This table holds the density of states near the Fermi level, change in volume per atom and distance to the site's neighbours of 15 point defects in crystals that contain carbon. All values were computed in the unnamed plane-wave code at the PBEsol level.

```
crystal     crystal structure                                           defect  DOS within 0.4 eV of the Fermi level (states/eV per atom)  change in volume (%)  mean distance to neighbours (Å)
Ti3C2F                  P-4m2                                            25% N                                                      0.754                  −1.7                            2.156
TaMoCN                  P-6m2                       Cl-doped, cell of 32 atoms                                                      0.442                   4.9                            2.648
Ti4C3N                  Pm-3m                        O-doped, cell of 32 atoms                                                      0.255                   0.1                            2.184
Ti2SnC               P6_3/mmc  25% B, +1.6% biaxial strain in the (0001) plane                                                      0.448                   0.6                            2.181
Ti4NbAl2C3                R3m                        S-doped, cell of 40 atoms                                                      0.392                   1.8                            2.281
Mo2C                    P-31m                       Si-doped, cell of 27 atoms                                                      0.593                   3.2                            2.445
Nb4CN2                  I-4m2                        O-doped, cell of 35 atoms                                                      0.443                  −0.1                            2.232
Zr2CN                    R-3m                        B-doped, cell of 32 atoms                                                      0.272                   0.7                            2.340
WC                    WC type                        O-doped, cell of 36 atoms                                                      0.108                   0.0                            2.218
Si3GeC                     Cm                        B-doped, cell of 30 atoms                                                      0.093                   0.6                            2.055
Zr5C3N2                  R-3m                       Mo-doped, cell of 30 atoms                                                      0.261                  −1.4                            2.268
Ti3AlC2              P6_3/mmc                        V-doped, cell of 48 atoms                                                      0.321                  −0.7                            1.988
Ta6C2N                   P312                       Se-doped, cell of 27 atoms                                                      0.359                   4.2                            2.391
HfWGeC                    R3m                        B-doped, cell of 28 atoms                                                      0.408                   0.5                            2.221
Hf2Ti3CN4                R-3m                                            25% B                                                      0.352                   3.6                            2.286
```

The change in volume per atom is largest for Cl-doped TaMoCN (4.9 %) and smallest for Ti3C2F with 25% N (−1.7 %). Sorting by change in volume per atom roughly sorts by distance to the site's neighbours as well, in the same direction. B-doped Si3GeC and Mo-doped Zr5C3N2 go the other way. Although the change in volume per atom of B-doped Si3GeC is larger (0.6 % versus −1.4 %), its distance to the site's neighbours of 2.055 Å is smaller than the 2.268 Å found for Mo-doped Zr5C3N2.